The table below lists the outward shift of the neighbours, maximum shift of a host atom, defect formation energy and density of states near the Fermi level of 8 point defects in crystals that contain aluminium. All values were calculated with PBEsol in the unnamed code.

| crystal | crystal structure | defect | mean outward shift of neighbours (Å) | max. shift of a host atom (Å) | defect formation energy (eV) | DOS within 0.4 eV of the Fermi level (states/eV per atom) |
|---|---|---|---|---|---|---|
| Nb2AlC | P6_3/mmc | Al vacancy, cell of 31 atoms | -0.01 | 0.074 | 3.4 | 0.5 |
| Al6Co3NiRu2 | Pmmm | Al-on-Co antisite (site 1 of 2), cell of 24 atoms | 0.12 | 0.135 | 1.3 | 0.4 |
| Al3NiRu | I4mm | Al-on-Ni antisite, cell of 25 atoms | 0.03 | 0.138 | 1.5 | 0.2 |
| Zr2Al4C5 | R-3m | C vacancy (next to 3 Al and 3 Zr), cell of 43 atoms | 0.10 | 0.141 | 0.8 | 0.2 |
| Al5Cu4Ag | Cm | Al-on-Cu antisite (next to 7 Al and 4 Cu), cell of 30 atoms | 0.06 | 0.191 | 1.1 | 0.2 |
| AlCuAg | Imm2 | Al-on-Cu antisite, cell of 27 atoms | 0.03 | 0.256 | 0.4 | 0.2 |
| Al10Co3PtRh | Pm | Al vacancy (site 6 of 10), cell of 29 atoms | -0.07 | 0.354 | 2.0 | 0.4 |
| Ti2Al3Co | Pmm2 | Al vacancy (site 5 of 6), cell of 47 atoms | -0.11 | 0.461 | 2.4 | 0.8 |

- Looking down the table, one sees that the defect formation energy mostly runs opposite to the outward shift of the neighbours: crystals with a larger outward shift of the neighbours usually have a lower defect formation energy.
- A comparison of the Al-on-Co antisite in Al6Co3NiRu2 with the Al-on-Cu antisite in AlCuAg runs against this tendency: the Al-on-Co antisite in Al6Co3NiRu2 has a larger outward shift of the neighbours (0.12 Å against 0.03 Å), and yet its defect formation energy, 1.3 eV, is higher than the 0.4 eV of the Al-on-Cu antisite in AlCuAg.
- Of all entries, the Al-on-Co antisite in Al6Co3NiRu2 shows the largest outward shift of the neighbours, at 0.12 Å, while the Al vacancy in Ti2Al3Co shows the smallest outward shift of the neighbours, at -0.11 Å.

All defects are treated as neutral. Their energies are given for atoms exchanged with the pure elements.